The following table lists 9 crystals of space group P3m1 together with their effective electron masses, values that were obtained from LDA calculations carried out in CP2K. Structural relaxation had been performed earlier with PBEsol, and the resulting crystal structures were used as they were. The mean atomic mass requires no calculation, since it is fixed by the chemical formula alone.

| crystal | mean atomic mass (u) | electron mass (mₑ) |
|---|---|---|
| ScAlN2 | 24.99 | 1.062 |
| MgZnCd2S4 | 55.34 | 0.148 |
| Ga4InBN6 | 40.71 | 0.196 |
| GaAlAs2 | 61.64 | 0.070 |
| ZnCd3Te4 | 114.13 | 0.062 |
| YScGaN3 | 40.93 | 0.351 |
| MgZn3O4 | 35.56 | 0.192 |
| Ca2SbCl | 59.34 | 0.308 |
| Y2GaN3 | 48.26 | 0.281 |

In most cases, a crystal whose effective electron mass is larger than that of another has the lower mean atomic mass of the two, though some pairs depart from this pattern. Ca2SbCl runs against this tendency: its effective electron mass of 0.308 mₑ is larger than that of MgZn3O4 (0.192 mₑ), yet its mean atomic mass, 59.34 u, is higher than the 35.56 u found for MgZn3O4. The mean effective electron mass is 0.473 mₑ among the 4 crystals that contain nitrogen and 0.156 mₑ among those that do not.